## Crystals of four elements: mean nearest-neighbour distance and band gap

For this comparison I took 10 crystals of four elements and calculated their mean nearest-neighbour distance and band gap with PBE, using Quantum ESPRESSO 7.5. With PBE, calculated band gaps usually come out smaller than the measured values.

```
crystal      structure  mean nearest-neighbour distance (Å)  band gap (eV)
NaLiTi4O8        F-43m                                2.026          0.000
ZrHfNb2O8           Pm                                2.056          0.000
AlInAg2O4        P-6m2                                2.081          0.529
LiTa2AgO6         Cmmm                                2.095          1.706
Na2LaLuO4        I-4m2                                2.295          3.536
NaZnHCl2          Pmmm                                2.338          2.309
ZnAlCuP2          Pmmm                                2.449          0.000
Pd2Pt2Si3Ge         Pm                                2.450          0.000
InNiAgPd          P3m1                                2.684          0.000
Mg3SnPb2Se6       C2/m                                2.859          0.664
```

Knowing the band gap of a crystal in this table does not help much in guessing its mean nearest-neighbour distance.